## A data brief on crystals that contain oxygen: formation energy and band gap

We calculated the formation energy and band gap of 7 crystals that contain oxygen with r2SCAN+rVV10, using the unnamed code. The results are summarized in the table.

```
crystal	structure	formation energy (eV/atom)	band gap (eV)
BiVO4	P4/nbm	-2.12	1.568
Cd4Bi2O	I4/mmm	-0.21	0.000
Ge4TeSeO2	Pm	-0.52	0.000
TaSbO5	Cmmm	-2.02	1.194
ZnAlGaO4	Imma	-2.50	3.928
SiGeO4	P6_3mc	-2.31	5.062
Ba2TaAsO6	Fm-3m	-2.75	2.555
```

As a rule, the formation energy is lower where the band gap is larger, though the trend is not strict. One exception is SiGeO4. Its band gap of 5.062 eV is larger than the 2.555 eV of Ba2TaAsO6, but its formation energy, -2.31 eV/atom, is higher than that of Ba2TaAsO6, -2.75 eV/atom.